For each of 11 crystals that contain molybdenum, the table gives elastic constant C12, maximum zone-centre phonon frequency without LO shift, Debye temperature and mean nearest-neighbour distance. Values are results of MACE-MPA-0 calculations carried out with MACE 0.3.16.

| crystal | structure | C12 (GPa) | max. phonon at Γ, no LO shift (cm⁻¹) | elastic Debye temperature (K) | mean nearest-neighbour distance (Å) |
|---|---|---|---|---|---|
| HfTa2MoC4 | R3m | 207 | 671.63 | 587.43 | 2.23 |
| MoSiC2 | R3m | 77 | 659.54 | 582.29 | 1.93 |
| VW2Mo3C6 | P3m1 | 255 | 651.06 | 646.12 | 2.17 |
| CrW2MoN4 | P-3m1 | 304 | 622.47 | 607.90 | 2.14 |
| TiMoSiC | P6_3mc | 116 | 546.23 | 566.08 | 2.22 |
| TaMoC2 | P4/mmm | 319 | 425.46 | 600.77 | 2.21 |
| Co6WMo | P-6m2 | 154 | 250.82 | 506.02 | 2.49 |
| NbMo | R-3m | 168 | 238.79 | 365.60 | 2.74 |
| Rh6WMo | P-6m2 | 210 | 226.84 | 464.47 | 2.71 |
| TiMo | CsCl type | 106 | 217.95 | 166.15 | 2.74 |
| Ru6WMo | P-6m2 | 186 | 192.84 | 486.04 | 2.70 |

The highest Debye temperature in the table belongs to VW2Mo3C6 (646.12 K), the lowest to TiMo (166.15 K). Crystals with a larger mean nearest-neighbour distance tend to have a lower Debye temperature, though not in every case. A counterexample is VW2Mo3C6 against MoSiC2: its mean nearest-neighbour distance is larger (2.17 Å against 1.93 Å), but its Debye temperature of 646.12 K is higher than the 582.29 K of MoSiC2. For the 5 crystals in the table that contain carbon, the Debye temperature averages 596.54 K. The remaining crystals average 432.70 K.